## Calculated change in volume per atom and density of states near the Fermi level of point defects in crystals that contain silicon

The table below gives the change in volume per atom and density of states near the Fermi level of 7 point defects in crystals that contain silicon, as calculated with PBEsol in Quantum ESPRESSO.

```
crystal,crystal structure,defect,change in volume (%),DOS within 0.4 eV of the Fermi level (states/eV per atom)
NiSi2,fluorite,"Ga-doped, cell of 24 atoms",0.11,0.26
SiGeSn2,R3m,25% Sb,3.83,0.26
CoNi3Si8,Pm-3m,12.5% As,3.81,0.28
NiSi,Pnma,6.25% As,1.12,0.29
CaSi2,R-3m,25% Al,5.66,0.30
CoSi2,fluorite,25% Ge,3.62,0.38
Ni6SiGe,P4/mmm,4.17% Al,1.07,0.50
```

In this table, the change in volume per atom does not follow the density of states near the Fermi level in any clear way.